# Volume per atom, effective electron mass and band gap of crystals of four elements

For 15 crystals of four elements, we calculated the volume per atom, effective electron mass and band gap. The calculations used MS2 and were carried out in VASP.

<table>
<tr><th>crystal</th><th>structure</th><th>volume per atom (Å³)</th><th>electron mass (mₑ)</th><th>band gap (eV)</th></tr>
<tr><td>Cd4Te2SeS</td><td>P3m1</td><td>30.656</td><td>0.092</td><td>0.464</td></tr>
<tr><td>Cd4TeSeS2</td><td>Cm</td><td>28.337</td><td>0.111</td><td>0.785</td></tr>
<tr><td>Cd5Te2Se2S</td><td>Imm2</td><td>30.209</td><td>0.088</td><td>0.811</td></tr>
<tr><td>GaInCdO4</td><td>R3m</td><td>12.768</td><td>0.161</td><td>0.856</td></tr>
<tr><td>Sc3AlInN5</td><td>Cm</td><td>11.080</td><td>0.496</td><td>1.479</td></tr>
<tr><td>Y2Tl2S3O</td><td>Pm</td><td>24.336</td><td>0.642</td><td>1.490</td></tr>
<tr><td>K2InBO4</td><td>F-43m</td><td>15.974</td><td>0.398</td><td>2.350</td></tr>
<tr><td>MgGaInO4</td><td>R3m</td><td>11.580</td><td>0.248</td><td>2.390</td></tr>
<tr><td>Mg5PbSe3S3</td><td>Cm</td><td>25.941</td><td>0.959</td><td>2.415</td></tr>
<tr><td>K2ScBO4</td><td>F-43m</td><td>15.277</td><td>0.465</td><td>3.278</td></tr>
<tr><td>ZrSi2GeO8</td><td>C2/m</td><td>9.431</td><td>0.857</td><td>3.417</td></tr>
<tr><td>Sr2ZrHfO6</td><td>C2/m</td><td>13.746</td><td>0.604</td><td>4.038</td></tr>
<tr><td>LaYH6O6</td><td>P-6</td><td>9.294</td><td>0.577</td><td>4.063</td></tr>
<tr><td>YScSi2O7</td><td>C2</td><td>12.206</td><td>1.773</td><td>5.196</td></tr>
<tr><td>LuYAl2O6</td><td>R32</td><td>9.921</td><td>1.127</td><td>5.642</td></tr>
</table>

There is a clear tendency here. The band gap is usually smaller when the volume per atom is larger. Mg5PbSe3S3 and GaInCdO4 break the pattern. The volume per atom of Mg5PbSe3S3, 25.941 Å³, is larger than the 12.768 Å³ of GaInCdO4. Even so, its band gap is larger: 2.415 eV against 0.856 eV.